For 17 sulfur-doped crystals I calculated the change in volume per atom and gap between filled and empty levels with r2SCAN+rVV10, using the unnamed code, and collected the results in the table below.

| crystal | crystal structure | defect | change in volume (%) | gap between filled and empty levels (eV) |
|---|---|---|---|---|
| Ba2ZrO4 | I4/mmm | S-doped, cell of 35 atoms | 4.07 | 3.29 |
| SrBi2O4 | C2/m | S-doped, cell of 28 atoms | 8.73 | 2.94 |
| Sr3MoO6 | P2_1/c | S-doped, cell of 40 atoms | 1.74 | 2.19 |
| Al4CdP4Se | R3m | S-doped, cell of 40 atoms | -0.62 | 1.90 |
| YVO4 | I4_1/a | S-doped, cell of 24 atoms | 4.64 | 1.87 |
| GeSe2 | I-42d | S-doped, cell of 48 atoms | -0.38 | 1.81 |
| CdTe | wurtzite | S-doped, cell of 36 atoms | -1.75 | 1.16 |
| LiCl | Immm | S-doped, +1.5% biaxial strain in the (110) plane, cell of 54 atoms | -0.33 | 0.91 |
| InCuO2 | R-3m | S-doped, cell of 28 atoms | 3.63 | 0.75 |
| GeSb2Te2Se2 | R3m | S-doped, cell of 28 atoms | -0.57 | 0.14 |
| Sc2InN3 | P-3m1 | S-doped, cell of 24 atoms | 4.25 | 0.00 |
| PbI2 | P3m1 | S-doped, cell of 36 atoms | -1.85 | 0.00 |
| Ga2AsP | R3m | S-doped, cell of 32 atoms | 0.38 | 0.00 |
| Si2Ge3SnN8 | Pm | S-doped, cell of 28 atoms | 4.36 | 0.00 |
| CdGeP2 | I-42d | S-doped, cell of 32 atoms | 0.65 | 0.00 |
| Al3As2P | P3m1 | S-doped, cell of 24 atoms | -0.49 | 0.00 |
| Si3N4 | P6_3/m | S-doped, cell of 42 atoms | 2.83 | 0.00 |

In this table I can't see any clear relation between gap between filled and empty levels and change in volume per atom.